**Calculated mean nearest-neighbour distance, work function and surface energy for films that contain zirconium**

Using GPAW with PBE, I calculated the mean nearest-neighbour distance, work function and surface energy of 16 films that contain zirconium, as listed below.

| crystal | crystal structure | film | mean nearest-neighbour distance (Å) | work function (eV) | surface energy (J/m²) |
|---|---|---|---|---|---|
| ZrTe(100) | Pnma | 3.7 Å | 2.89 | 4.3 | 1.218 |
| ZrBeSi(11-20) | P6_3/mmc | 5.6 Å | 2.37 | 4.3 | 2.288 |
| ZrSn2(010) | Fddd | 9.7 Å | 2.95 | 4.2 | 1.060 |
| Zr2Si3Ge(001) | C2/m | 14.9 Å | 2.57 | 4.2 | 1.252 |
| ZrGa3(100) | I4/mmm | 5.9 Å | 2.76 | 4.1 | 1.449 |
| ZrTi2N3(10-10) | P-3m1 | 8.0 Å | 2.04 | 4.0 | 2.521 |
| ZrC(001) | rock salt | 18.8 Å | 2.31 | 4.0 | 1.601 |
| ZrRuN2(11-20) | R-3m | 6.6 Å | 2.11 | 4.0 | 2.564 |
| ZrAl3(100) | I4/mmm | 4.0 Å | 2.72 | 3.9 | 1.688 |
| ZrHfSi2(010) | P2_1/m | 5.7 Å | 2.55 | 3.8 | 1.792 |
| CaZrGa2Pb2(010) | Amm2 | 8.7 Å | 2.90 | 3.7 | 0.627 |
| Zr3Ga2(100) | P4/mbm | 7.4 Å | 2.75 | 3.7 | 1.972 |
| ZrTiSi2(100) | Pmn2_1 | 7.5 Å | 2.51 | 3.7 | 1.823 |
| Zr3Si2(100) | P4/mbm | 3.6 Å | 2.65 | 3.6 | 2.267 |
| Zr2Ni(101) | I4/mcm | 4.1 Å | 2.52 | 3.6 | 1.704 |
| ZrTaC2(110) | P4/mmm | 4.6 Å | 2.21 | 3.1 | 1.668 |

Crystals with a higher surface energy mostly had a smaller mean nearest-neighbour distance. One exception was Zr3Ga2(100): its surface energy was higher than that of ZrC(001) (1.972 J/m² against 1.601 J/m²), yet its mean nearest-neighbour distance was larger (2.75 Å against 2.31 Å).